The in-plane Young's modulus and mean nearest-neighbour distance of 9 sheets that contain bromine were calculated with SevenNet-l3i5 in SevenNet and are listed below.

| crystal | in-plane Young's modulus (N/m) | mean nearest-neighbour distance (Å) |
|---|---|---|
| CoBrCl | 37 | 2.50 |
| SnIBr | 13 | 3.09 |
| BaIBr | 8 | 3.35 |
| FeBrCl | 31 | 2.52 |
| SrIBr | 13 | 3.17 |
| NiBrCl | 41 | 2.46 |
| GeIBr | 25 | 2.92 |
| PbIBr | 13 | 3.15 |
| ZrHfBr2N2 | 109 | 2.40 |

Crystals with a higher in-plane Young's modulus mostly have a smaller mean nearest-neighbour distance. Range of the in-plane Young's modulus: from 8 N/m for BaIBr to 109 N/m for ZrHfBr2N2. Average in-plane Young's modulus of the 5 crystals that contain iodine: 14 N/m. Of the others: 54 N/m.